Table of volume per atom and density for a set of crystals that contain palladium

For this screening we calculated the volume per atom and density of 15 crystals that contain palladium using SevenNet-l3i5 as implemented in SevenNet 0.13.0, and the results are collected in the table. One column, the mean atomic mass, is simply worked out from the formula rather than calculated.

| crystal | structure | volume per atom (Å³) | mean atomic mass (u) | density (g/cm³) |
|---|---|---|---|---|
| Fe2CuPdN | P4/mmm | 11.5 | 59.13 | 8.54 |
| Fe5Pd | P-6m2 | 11.8 | 64.27 | 9.02 |
| Li2Pd3SeO8 | R-3m | 12.1 | 38.58 | 5.30 |
| Ni3PdPt2Si6 | P4mm | 13.1 | 70.10 | 8.88 |
| NiPdSi | P3m1 | 13.2 | 64.40 | 8.10 |
| NiPd | Fd-3m | 13.4 | 82.56 | 10.20 |
| AlCuPd2 | Heusler | 14.0 | 75.84 | 8.99 |
| MnFePd6 | P4/mmm | 14.9 | 93.66 | 10.43 |
| Al2Pd9Ge | P-3m1 | 15.1 | 90.36 | 9.94 |
| In3Ni2Cu3Pd4 | P3m1 | 15.1 | 89.85 | 9.85 |
| Pd3Sn | Fm-3m | 16.6 | 109.49 | 10.98 |
| MgZnPd | Imma | 16.7 | 65.37 | 6.52 |
| Ga7Pd3 | Im-3m | 17.6 | 80.73 | 7.63 |
| CoPdBiAs | Pmm2 | 18.4 | 112.31 | 10.13 |
| PdSe | zinc blende | 22.8 | 92.70 | 6.74 |

- At the top of the range, the volume per atom of PdSe is largest, at 22.8 Å³. At the bottom sits Fe2CuPdN, with 11.5 Å³.
- Crystals with a larger volume per atom mostly have a higher mean atomic mass as well, though the trend is not strict.
- An exception to this trend shows up with Ga7Pd3 and MnFePd6. Although Ga7Pd3 has the larger volume per atom of the two (17.6 Å³ against 14.9 Å³), its mean atomic mass is lower, at 80.73 u against 93.66 u.
- Of all the crystals, 3 contain iron. Their mean volume per atom is 12.7 Å³, against 15.7 Å³ for the remaining ones.